Exercise: elastic constant C44, volume per atom and elastic constant C12 for a set of elemental crystals

Here 16 elemental crystals are set out with their elastic constant C44, volume per atom and elastic constant C12. None of these figures is measured: each was computed with PET-OMat-S in UPET 0.3.1.

| crystal | structure | C44 (GPa) | volume per atom (Å³) | C12 (GPa) |
|---|---|---|---|---|
| Rb | fcc | 3 | 91.39 | 2 |
| Bi | Pm-3m | 10 | 35.26 | 18 |
| Sn | bcc | 9 | 27.68 | 38 |
| In | fcc | 21 | 27.52 | 38 |
| Mg | hcp | 19 | 22.67 | 19 |
| Hf | P6/mmm | 41 | 22.26 | 74 |
| Ge | fcc | 38 | 19.32 | 62 |
| Ta | P6/mmm | 5 | 18.66 | 169 |
| Si | Ia-3 | 49 | 18.42 | 46 |
| Au | P6_3/mmc | 9 | 17.96 | 132 |
| Ag | hcp | 22 | 17.85 | 74 |
| Ti | P6/mmm | 49 | 17.14 | 86 |
| Al | P6_3/mmc | 21 | 16.44 | 57 |
| Pd | Fd-3m | 69 | 16.18 | 121 |
| Mn | fcc | 134 | 11.18 | 65 |
| Ni | hcp | 56 | 10.81 | 154 |

At one end of the range of elastic constants C44 stands Mn, with 134 GPa. At the other end is Rb, with 3 GPa. The volume per atom and the elastic constant C44 broadly move in opposite directions: the crystals with a larger volume per atom are, for the most part, those with a lower elastic constant C44. Compare In with Ta. The volume per atom of In is larger (27.52 Å³ against 18.66 Å³), while its elastic constant C44 is higher (21 GPa against 5 GPa).